# Films that contain gallium: band gap and ionisation energy

Below are the band gap and ionisation energy of 11 films that contain gallium. All values were calculated with LDA using CP2K. All calculations start from structures relaxed with r2SCAN.

```json
[
  {"crystal": "GaInSb2(11-20)", "crystal structure": "R3m", "film": "8.9 Å", "band gap (eV)": 0.611, "ionisation energy (eV)": 4.74},
  {"crystal": "AlGa4Sb5(100)", "crystal structure": "Imm2", "film": "4.4 Å", "band gap (eV)": 1.021, "ionisation energy (eV)": 5.04},
  {"crystal": "Ga2In3P5(100)", "crystal structure": "C2", "film": "18.0 Å", "band gap (eV)": 1.025, "ionisation energy (eV)": 4.73},
  {"crystal": "Sc5GaN6(010)", "crystal structure": "C2/m", "film": "14.1 Å", "band gap (eV)": 0.458, "ionisation energy (eV)": 3.80},
  {"crystal": "GaInF6(11-20)", "crystal structure": "R-3", "film": "10.3 Å", "band gap (eV)": 3.112, "ionisation energy (eV)": 10.05},
  {"crystal": "AlGa3PN3(010)", "crystal structure": "Cm", "film": "5.0 Å", "band gap (eV)": 1.294, "ionisation energy (eV)": 5.61},
  {"crystal": "AlGaInAs3(10-10)", "crystal structure": "P6_3mc", "film": "7.1 Å", "band gap (eV)": 0.926, "ionisation energy (eV)": 5.00},
  {"crystal": "Al5GaN6(10-10)", "crystal structure": "P31m", "film": "9.4 Å", "band gap (eV)": 2.896, "ionisation energy (eV)": 6.02},
  {"crystal": "Ga2O3(001)", "crystal structure": "C2/m", "film": "22.6 Å", "band gap (eV)": 1.050, "ionisation energy (eV)": 7.16},
  {"crystal": "Al3Ga2Sb5(11-20)", "crystal structure": "R3m", "film": "8.7 Å", "band gap (eV)": 0.724, "ionisation energy (eV)": 4.90},
  {"crystal": "Al2GaInN4(010)", "crystal structure": "Cm", "film": "4.8 Å", "band gap (eV)": 1.018, "ionisation energy (eV)": 5.54}
]
```

Band gap ranges from 0.458 eV for Sc5GaN6(010) to 3.112 eV for GaInF6(11-20). Where the ionisation energy is higher, the band gap tends to be larger too. Compared with Ga2In3P5(100), AlGaInAs3(10-10) has the higher ionisation energy (5.00 eV against 4.73 eV), yet its band gap, at 0.926 eV against 1.025 eV, is smaller.